For this report, the minimum direct gaps of 10 crystals of space group P-4m2 were calculated with G0W0@PBE using VASP, and the results are collected in the following table. The geometries were not relaxed as part of these calculations, but had been relaxed beforehand with PBEsol. The mean atomic mass is included for comparison, and it is obtained from the chemical formula rather than from the calculations.

| crystal | mean atomic mass (u) | minimum direct gap (eV) |
|---|---|---|
| Cd2TeS | 96 | 1.09 |
| CsMgAgSe2 | 85 | 1.14 |
| YTaO4 | 56 | 4.09 |
| Al4Sb3As | 69 | 1.49 |
| RbTiCuN2 | 45 | 1.73 |
| GaAl3As4 | 56 | 1.89 |
| ScGaN2 | 36 | 3.76 |
| Ga4AsP3 | 56 | 2.12 |
| ZrSO | 46 | 2.29 |
| Zr3TiO8 | 37 | 3.88 |

In most cases, the crystals with a larger minimum direct gap are the ones whose mean atomic mass is lower, so the two properties tend to change in opposite directions. YTaO4 does not follow this trend, however: its minimum direct gap is larger than that of RbTiCuN2 (4.09 eV against 1.73 eV), yet its mean atomic mass, 56 u, is higher than the 45 u of RbTiCuN2.